For 14 films that contain nickel, the mean nearest-neighbour distance and density of states near the Fermi level were calculated with PBEsol in Quantum ESPRESSO and are given in the table.

```
crystal          crystal structure    film  mean nearest-neighbour distance (Å)  DOS within 0.2 eV of the Fermi level (states/eV per atom)
Li4NiPdAs4(100)               C2/m   6.3 Å                                 2.52                                                      0.206
Al3Ni(010)                    C2/m   8.3 Å                                 2.53                                                      0.408
NiSi2(111)                fluorite   6.2 Å                                 2.31                                                      0.436
NiAs2(010)                    Pnnm  11.5 Å                                 2.31                                                      0.488
LaMg2Ni(001)                  Cmcm  16.5 Å                                 2.74                                                      0.558
TiNiSi4(11-20)                R-3m   5.5 Å                                 2.32                                                      0.589
TlNi2Se2(101)               I4/mmm  11.0 Å                                 2.42                                                      0.859
AlCoNiRu(110)                F-43m   8.1 Å                                 2.45                                                      1.262
NiAu(001)                     C2/m  12.9 Å                                 2.52                                                      1.264
FeCo2Ni(110)                P4/mmm   5.2 Å                                 2.41                                                      1.380
CoNiPd2(110)                  Pmmm   6.4 Å                                 2.55                                                      1.417
NiPt(110)                   P4/mmm  11.4 Å                                 2.57                                                      1.497
CoNi2Pd2(110)                 I4mm   3.7 Å                                 2.39                                                      1.510
NiRu(10-10)                   R-3m   5.2 Å                                 2.47                                                      1.894
```

Within this table, the density of states near the Fermi level cannot be read from the mean nearest-neighbour distance. Among these crystals, the density of states near the Fermi level is highest for NiRu(10-10) (1.894 states/eV per atom) and lowest for Li4NiPdAs4(100) (0.206 states/eV per atom).